## Distance to the site's neighbours and change in volume per atom of point defects in crystals that contain germanium

For 9 point defects in crystals that contain germanium I have computed the distance to the site's neighbours and change in volume per atom with MACE-MPA-0, using MACE 0.3.16. The results are collected in the table below.

| crystal | crystal structure | defect | mean distance to neighbours (Å) | change in volume (%) |
|---|---|---|---|---|
| GeO2 | rutile | 6.25% P | 2.185 | 9.2 |
| Zn2SiGeN4 | Pc | 12.5% S | 2.281 | 7.4 |
| ThGe2 | Cmmm | 25% Ba | 3.367 | 6.8 |
| Si2Ge | Cm | 6.25% Mg | 2.568 | 2.4 |
| Si4GeC3 | P-43m | 25% Al | 2.115 | 1.7 |
| Ti3GeO8 | P2/m | 6.25% H | 2.074 | 0.6 |
| Si3Ge | R3m | 4.17% Ga, +1% biaxial strain in the (0001) plane | 2.393 | 0.3 |
| Si3Ge3N8 | R-3m | Ga-doped, cell of 28 atoms | 2.009 | -0.2 |
| HfGe2Sn | R3m | 25% As | 2.677 | -1.0 |

For these crystals, distance to the site's neighbours and change in volume per atom seem to vary independently of one another.